Band gap and electron affinity for a set of films with (11-20) faces

The following values of band gap and electron affinity were computed for 7 films with (11-20) faces. All calculations were performed with PBE in SIESTA 5.4.2. Prior to these calculations, each crystal structure was relaxed with PBEsol.

```
crystal           crystal structure             film  band gap (eV)  electron affinity (eV)
BaSrPI(11-20)                   R3m            4.6 Å          1.894                   0.813
SiGe(11-20)                    R-3m  3.9 Å, H-capped          2.213                   2.765
YAlInN3(11-20)                 P3m1            8.1 Å          0.863                   2.791
SrIn2P2(11-20)             P6_3/mmc            8.2 Å          0.379                   2.937
CuAgI2(11-20)                  P3m1           10.8 Å          1.779                   3.236
MgHgTeSe(11-20)                 R3m            8.9 Å          1.535                   3.969
Al3In2As5(11-20)                R3m            6.2 Å          0.366                   4.699
```

Crystals with a larger band gap are generally found to have a smaller electron affinity, although the trend is not followed in every case. If CuAgI2(11-20) is compared with YAlInN3(11-20), the tendency is seen to be reversed. The band gap of CuAgI2(11-20) (1.779 eV) is larger than that of YAlInN3(11-20) (0.863 eV), whereas its electron affinity (3.236 eV) is larger than that of YAlInN3(11-20) (2.791 eV). The largest band gap in the table is found for SiGe(11-20), at 2.213 eV, and the smallest band gap for Al3In2As5(11-20), at 0.366 eV. A mean band gap of 0.536 eV is obtained for the 3 crystals that contain indium, and one of 1.855 eV for the rest.